## Films that contain calcium: calculated electron affinity and band gap

In the table, calculated values of the electron affinity and band gap are given for 7 films that contain calcium. The calculations were performed with the unnamed plane-wave code at the HISS level. Prior to these calculations, the structures were relaxed with HSE06.

| crystal | crystal structure | film | electron affinity (eV) | band gap (eV) |
|---|---|---|---|---|
| CaO2(010) | C2/c | 5.3 Å | 1.058 | 3.4 |
| CaF2(311) | fluorite | 11.4 Å | 1.117 | 8.5 |
| SrCa4O5(010) | C2/m | 5.1 Å | 1.308 | 3.1 |
| Ca2PN3(001) | Cmce | 5.6 Å | 1.405 | 3.6 |
| CaMoO4(101) | I4_1/a | 4.7 Å | 2.124 | 6.8 |
| Ca2Ge3O8(110) | C2/m | 15.4 Å | 2.742 | 5.8 |
| CaWO4(101) | I4_1/a | 9.5 Å | 1.078 | 6.8 |

No clear relation between the electron affinity and the band gap is apparent in this table. The extremes of the electron affinity are given by Ca2Ge3O8(110) with 2.742 eV at the upper end and by CaO2(010) with 1.058 eV at the lower end. Although CaO2(010) and CaWO4(101) have almost equal electron affinities (1.058 eV and 1.078 eV), a clear difference in the band gap is found, with 3.4 eV against 6.8 eV.